# Density of states near the Fermi level, net spin moment per atom and degree of spin polarisation near the Fermi level across crystals that contain manganese

Below are optB88-vdW values of density of states near the Fermi level, net spin moment per atom and degree of spin polarisation near the Fermi level for 7 crystals that contain manganese, obtained with VASP. All crystal structures had been relaxed with r2SCAN prior to these calculations. Whether every one of these crystals can be made is not shown by these calculations. Some exist only on paper.

\begin{tabular}{lrrrr}
\hline
crystal & structure & DOS within 0.2 eV of the Fermi level (states/eV per atom) & net moment per atom (μB) & degree of spin polarisation (\%) \\
\hline
SrMnAgAs2 & I-4m2 & 0.27 & 0.80 & 72.25 \\
SrMnAuAs2 & I-4m2 & 0.26 & 0.80 & 65.19 \\
SrMnNiAs2 & I-4m2 & 0.57 & 0.59 & 56.08 \\
SrMnCuAs2 & I-4m2 & 0.38 & 0.77 & 28.10 \\
MnCu2Sn & Cmcm & 0.52 & 0.86 & 25.68 \\
Mn4GeTe5 & R-3m & 0.58 & 1.89 & 20.64 \\
Mn2GaAgTe4 & I-42m & 0.14 & 1.24 & 4.50 \\
\hline
\end{tabular}

Degree of spin polarisation near the Fermi level and net spin moment per atom tend to move in opposite directions across the table. SrMnAgAs2 and SrMnNiAs2 run against this trend. The degree of spin polarisation near the Fermi level of SrMnAgAs2 is higher (72.25 % against 56.08 %), but its net spin moment per atom is larger (0.80 μB against 0.59 μB).